A table of crystals with the wurtzite structure with their lattice parameter c, minimum direct gap and formation energy

The following table collects the lattice parameter c, minimum direct gap and formation energy for 8 crystals with the wurtzite structure. Every entry comes from a calculation with rSCAN in VASP.

\begin{tabular}{lrrr}
\hline
crystal & c (Å) & minimum direct gap (eV) & formation energy (eV/atom) \\
\hline
BN & 4.202 & 8.986 & -1.362 \\
AlN & 4.967 & 4.965 & -1.712 \\
MgO & 5.016 & 4.235 & -2.945 \\
MgSe & 6.802 & 3.304 & -1.477 \\
GaN & 5.181 & 2.356 & -0.691 \\
AlSb & 7.184 & 1.352 & -0.266 \\
GaAs & 6.594 & 0.894 & -0.449 \\
SiGe & 6.466 & 0.760 & 0.039 \\
\hline
\end{tabular}

The largest minimum direct gap in the table belongs to BN (8.986 eV). The smallest belongs to SiGe (0.760 eV). Now compare formation energy with minimum direct gap. On the whole, the crystals with a higher formation energy are the ones whose minimum direct gap is smaller. An exception appears with BN and MgO. Although BN has the higher formation energy (−1.362 eV/atom against −2.945 eV/atom), its minimum direct gap of 8.986 eV is larger than the 4.235 eV of MgO. Splitting the table helps here. The 3 crystals that contain nitrogen average 5.436 eV in minimum direct gap, while the rest average 2.109 eV. The series BN 8.986 eV, AlN 4.965 eV, GaN 2.356 eV changes only one element, moving down a group, and the minimum direct gap decreases every time.